The band gap, density and lattice parameter a of 6 crystals of space group P-62m that contain phosphorus were calculated with LDA by means of CP2K. The values are reported in the table below.

```
crystal,band gap (eV),density (g/cm³),a (Å)
B6PN5,0.95,2.3,4.530
AlGa2B3P3N3,0.17,3.2,5.475
Al2GaB3P3N3,0.16,2.8,5.450
TiCrP,0.00,6.0,6.288
Ca3Ag3As2P,0.00,5.9,6.986
CaAgP,0.00,5.3,6.864
```

- A tendency is seen for the band gap to decrease as the density increases: crystals with a higher density mostly show a smaller band gap.
- An exception is provided by AlGa2B3P3N3 and Al2GaB3P3N3. The density is higher for AlGa2B3P3N3, at 3.2 g/cm³ compared with 2.8 g/cm³, yet the band gap of AlGa2B3P3N3 is larger, at 0.17 eV compared with 0.16 eV.
- The 3 crystals that contain boron have a mean band gap of 0.43 eV, while the mean for the remaining crystals is 0.00 eV.

Band gaps calculated with LDA are usually smaller than measured ones.